Below are the elastic constant C33, formation energy and elastic constant C44 of 8 crystals that contain scandium. All values were calculated with PBEsol in VASP 6.6.1.

\begin{tabular}{lrrrr}
\hline
crystal & structure & C33 (GPa) & formation energy (eV/atom) & C44 (GPa) \\
\hline
Mg4Sc & I4/m & 75.42 & 0.027 & 31.13 \\
ScTi2N & P6\_3/mmc & 228.40 & -0.985 & 47.18 \\
LaScInN3 & I4mm & 185.01 & -1.016 & 56.10 \\
Sc2AsSe & R-3m & 140.13 & -1.594 & 74.06 \\
ScNbGe2O8 & I-4m2 & 447.38 & -2.408 & 84.87 \\
Y2ScAlO6 & R3 & 170.97 & -3.448 & 88.77 \\
YSc2GaN4 & R-3m & 396.21 & -1.492 & 96.41 \\
YSc2AlN4 & P4/mmm & 399.32 & -1.709 & 149.70 \\
\hline
\end{tabular}

For formation energy, the extremes were Mg4Sc at 0.027 eV/atom and Y2ScAlO6 at -3.448 eV/atom. Where the formation energy was higher, the elastic constant C44 was usually lower. One exception was YSc2GaN4: its formation energy was higher than that of ScNbGe2O8 (-1.492 eV/atom against -2.408 eV/atom), yet its elastic constant C44 was higher (96.41 GPa against 84.87 GPa). For the crystals that contain yttrium, 3 in all, the mean formation energy came to -2.216 eV/atom. The others averaged -1.195 eV/atom.

Some of these crystals exist only on paper, and the calculations did not show whether all of them can be made.